Below are 13 crystals that contain germanium. Their densities come from calculations with SevenNet-l3i5+D3(BJ) in SevenNet 0.13.0. Unlike the other columns, the mean atomic mass is not calculated. It is taken from the formula.

\begin{tabular}{lrrr}
\hline
crystal & structure & mean atomic mass (u) & density (g/cm³) \\
\hline
SiGe5Sn2 & I-4 & 78.6 & 5.243 \\
CoGe & P2\_13 & 65.8 & 9.071 \\
GeSn2N4 & Pm & 52.3 & 5.738 \\
SiGe2Sn3N8 & Pm & 45.8 & 5.403 \\
Si2GeSn3N8 & Pm & 42.6 & 5.143 \\
GeSnO4 & P-42\_1m & 42.6 & 6.444 \\
Ge3N4 & P6\_3/m & 39.1 & 5.210 \\
GeN2 & Pa-3 & 33.5 & 6.351 \\
MgGeN2 & Pna2\_1 & 31.2 & 4.393 \\
TiGeO4 & F-43m & 30.7 & 2.220 \\
ZrSi4GeN8 & R3m & 27.7 & 4.855 \\
SiGeO4 & P2\_1 & 27.5 & 2.997 \\
Mg2SiGeO6 & Cc & 24.5 & 3.566 \\
\hline
\end{tabular}

CoGe has the highest density in the table, at 9.071 g/cm³. TiGeO4 has the lowest density, at 2.220 g/cm³. In most cases, a higher density goes with a higher mean atomic mass. There may be exceptions. GeSnO4 does not fit the trend when compared with SiGe5Sn2. It has the higher density of the two (6.444 g/cm³ and 5.243 g/cm³). However, its mean atomic mass is lower (42.6 u and 78.6 u). SiGe5Sn2 is less dense than GeSnO4 even with heavier atoms. Its volume per atom is larger. It is 24.886 Å³ for SiGe5Sn2 and 10.966 Å³ for GeSnO4. A similar density does not mean a similar mean atomic mass. SiGe5Sn2 and Ge3N4 have 5.243 g/cm³ and 5.210 g/cm³ for density. For mean atomic mass they have 78.6 u and 39.1 u.